# Crystals that contain tin, calculated mean nearest-neighbour distance and formation energy

SIESTA calculations with LDA gave the mean nearest-neighbour distance and formation energy of the 18 crystals that contain tin set out in the table. Unlike the other columns, the mean atomic mass is not a computed quantity but follows from the formula.

\begin{tabular}{lrrr}
\hline
crystal & mean atomic mass (u) & mean nearest-neighbour distance (Å) & formation energy (eV/atom) \\
\hline
ZrSnS4 (C2/m) & 56.4 & 2.546 & -1.19 \\
Si4GeSn3 (P2) & 67.6 & 2.471 & 0.13 \\
SnSe (rock salt) & 98.8 & 2.975 & -0.48 \\
MoSnS4 (P2\_1/m) & 57.1 & 2.468 & -0.68 \\
HfSnS4 (P-4m2) & 70.9 & 2.502 & -1.00 \\
SnO2 (P4\_2/mnm) & 50.2 & 2.063 & -1.91 \\
Sn5PbO8 (P-1) & 66.3 & 2.097 & -1.54 \\
Nb2VSnO8 (Imm2) & 40.3 & 1.982 & -2.66 \\
SnC (rock salt) & 65.4 & 2.375 & 1.28 \\
ZnSn3O4 (Pmm2) & 60.7 & 2.102 & -1.43 \\
LiSn2As2 (R-3m) & 78.8 & 2.712 & -0.29 \\
AgAuSn6Bi2 (P2) & 143.5 & 2.866 & -0.01 \\
PdSnSb2 (R3m) & 117.2 & 2.644 & 0.06 \\
CuSnO2 (I4mm) & 53.6 & 2.028 & -1.08 \\
CoSnSb2 (R3m) & 105.3 & 2.517 & 0.34 \\
Si3Ge2Sn5 (R3m) & 82.3 & 2.527 & 0.11 \\
Na2ZnSnSe3S (Cm) & 62.4 & 2.535 & -0.74 \\
Ta3Ge2Sn3C4 (P3m1) & 91.0 & 2.187 & 0.55 \\
\hline
\end{tabular}

There is a general tendency in the table for a higher mean atomic mass to go with a larger mean nearest-neighbour distance, although it does not hold for every pair. Ta3Ge2Sn3C4 goes against this: its mean atomic mass is higher than that of ZrSnS4 (91.0 u against 56.4 u), yet its mean nearest-neighbour distance is smaller (2.187 Å against 2.546 Å).

Sn5PbO8 and MoSnS4 also break the pattern. Although Sn5PbO8 has a higher mean atomic mass than MoSnS4 (66.3 u and 57.1 u respectively), its mean nearest-neighbour distance is smaller: 2.097 Å, compared with 2.468 Å. Mean nearest-neighbour distance runs from 1.982 Å for Nb2VSnO8 up to 2.975 Å for SnSe.